Calculations with r2SCAN in VASP 6.6.1 gave minimum direct gap and maximum atomic spin moment for 6 crystals of space group R-3c. The results are listed below.

```
crystal  minimum direct gap (eV)  max. spin moment of an atom (μB)
LaCrO3                       2.4                              2.74
NiCO3                        3.0                              1.70
Cr2O3                        2.5                              2.79
LaCrSe3                      0.3                              3.11
MnCO3                        3.4                              4.56
LaCrS3                       0.8                              2.95
```

The maximum atomic spin moment and the minimum direct gap show no clear relation in this table. 3 crystals contain lanthanum. Their mean minimum direct gap is 1.2 eV. For the others it is 3.0 eV.